Crystals that contain carbon: minimum direct gaps

This table holds calculated minimum direct gaps for 9 crystals that contain carbon. The calculations used r2SCAN-L and were run in VASP. The mean atomic mass needs no calculation. It is fixed by the formula.

| crystal | structure | minimum direct gap (eV) | mean atomic mass (u) |
|---|---|---|---|
| CO2 | P4_12_12 | 7.0 | 14.7 |
| LiAlC2O6 | R-3 | 5.5 | 15.4 |
| KAlC2O6 | R-3 | 5.2 | 18.6 |
| RbAlC2O6 | R-3 | 5.1 | 23.2 |
| SiC | wurtzite | 4.3 | 20.0 |
| Al4C3 | R-3m | 2.2 | 20.6 |
| Zr2HfSiC4 | P3m1 | 1.4 | 54.6 |
| Ga4C3 | R-3m | 1.2 | 45.0 |
| Se2C | C222_1 | 1.0 | 56.7 |

Where the minimum direct gap is larger, the mean atomic mass is mostly lower. RbAlC2O6 and SiC go against this tendency. RbAlC2O6 has the larger minimum direct gap of the two (5.1 eV against 4.3 eV). Yet its mean atomic mass is higher: 23.2 u against 20.0 u. The largest minimum direct gap is found for CO2, with 7.0 eV. The smallest is found for Se2C, with 1.0 eV.